Computed effective electron mass, band gap and effective hole mass across crystals that contain sulfur

For 12 crystals that contain sulfur I computed the effective electron mass, band gap and effective hole mass with r2SCAN+D3(BJ) in GPAW, and the results are collected in the table below. The geometries used here come from an earlier relaxation with PBEsol. The mean atomic mass column comes straight from the chemical formula rather than from the calculations.

```
crystal              electron mass (mₑ)  mean atomic mass (u)  band gap (eV)  hole mass (mₑ)
ZnHgS2 (P3m1)                     0.117                    83          0.931           0.316
Cd3HgS4 (P-4m2)                   0.122                    83          1.084           0.291
CdS (wurtzite)                    0.158                    72          1.649           0.403
ZnCd3S4 (P-4m2)                   0.166                    66          1.728           0.364
CdPbSeS (R3m)                     0.220                   108          0.862           0.446
AlGaHgS4 (I-4)                    0.236                    61          2.365           0.463
KAg2PS4 (I-42m)                   0.259                    52          1.714           0.574
Na4SeS (Pmmn)                     0.283                    34          2.765           1.538
Li2ZnSnS4 (I-42m)                 0.290                    41          2.288           0.626
Li2S (antifluorite)               0.394                    15          3.859           0.736
Li8TeS3 (Pm-3m)                   0.394                    23          2.970           0.644
BaS2 (I4/mmm)                     0.481                    67          1.545           0.984
```

There is a general tendency for the effective hole mass to be larger where the effective electron mass is larger, with some exceptions. The trend breaks for Li8TeS3 relative to Na4SeS, where a larger effective electron mass (0.394 mₑ rather than 0.283 mₑ) comes with an effective hole mass that is smaller, namely 0.644 mₑ rather than 1.538 mₑ. The effective electron mass spans from 0.117 mₑ for ZnHgS2 up to 0.481 mₑ for BaS2.

Calculations like these do not tell us whether all of these crystals can actually be made, and some of them exist only on paper.